For 12 crystals that contain scandium, the band gap, volume per atom and density of states near the Fermi level given below were obtained from r2SCAN calculations carried out in the unnamed plane-wave code.

```
crystal     structure  band gap (eV)  volume per atom (Å³)  DOS within 0.2 eV of the Fermi level (states/eV per atom)
Sc2In        P6_3/mmc            0.0                  23.0                                                       1.29
Sc6Al2O         Fm-3m            0.0                  19.1                                                       1.01
ScCu2N2Cl       P-6m2            0.0                  12.9                                                       0.91
ScPt        CsCl type            0.0                  17.7                                                       0.53
Sc2AlSi2         Immm            0.0                  17.5                                                       0.47
SrSc2NbO6         R32            0.0                  12.7                                                       0.46
MgScGe       P6_3/mmc            0.0                  18.9                                                       0.44
ScPd7As2       I4/mmm            0.0                  16.3                                                       0.40
Sc2Al2SnC2        R3m            0.0                  17.4                                                       0.38
ScSi2            Cmcm            0.0                  16.8                                                       0.35
ScBiS2           C2/c            0.0                  24.8                                                       0.12
Sc2Al2As3N     I4/mmm            0.0                  17.5                                                       0.11
```

With 24.8 Å³, ScBiS2 has the largest volume per atom of all entries, whereas the volume per atom of SrSc2NbO6, 12.7 Å³, is the smallest. A comparison of the density of states near the Fermi level and volume per atom columns reveals no consistent trend.